## Calculated minimum optical phonon frequency and elastic constant C11 of crystals that contain oxygen

Calculations with MACE-MPA-0 in MACE 0.3.16 gave the minimum optical phonon frequency and elastic constant C11 listed here for 14 crystals that contain oxygen.

| crystal | structure | min. optical phonon at Γ (cm⁻¹) | C11 (GPa) |
|---|---|---|---|
| Na5Ag3O4 | I4/mmm | 28.23 | 60 |
| BaAlInO4 | R3m | 53.56 | 118 |
| Mg4HfGeO8 | P3m1 | 24.92 | 140 |
| ZnCu2SnO4 | P-3m1 | 41.15 | 142 |
| Ca8ZnSnO10 | R-3m | -52.58 | 180 |
| Mn4C3O | R-3m | 60.35 | 195 |
| CaCd2PbO4 | P4/mmm | -160.16 | 205 |
| ScInO2 | P6_3/mmc | 28.62 | 219 |
| LiZn3SbO6 | R-3c | 59.31 | 220 |
| Mg4HfSiO8 | F-43m | 141.42 | 224 |
| InCuSn2O6 | R3 | 78.98 | 237 |
| TiMn3O6 | R3 | 132.84 | 263 |
| Al2InCuO4 | P-6m2 | 61.42 | 271 |
| YScGa2O6 | R3 | 137.14 | 278 |

The highest elastic constant C11 in the table belongs to YScGa2O6, at 278 GPa, and the lowest to Na5Ag3O4, at 60 GPa. The elastic constant C11 and the minimum optical phonon frequency tend to rise together: a higher elastic constant C11 usually goes with a higher minimum optical phonon frequency. Compare CaCd2PbO4 and BaAlInO4: the elastic constant C11 is 205 GPa for CaCd2PbO4 and 118 GPa for BaAlInO4, while the minimum optical phonon frequency is -160.16 cm⁻¹ and 53.56 cm⁻¹. So the crystal with the higher elastic constant C11 here has the lower minimum optical phonon frequency.

Where the table gives a negative frequency, the mode is imaginary, and the structure in this form is therefore not stable.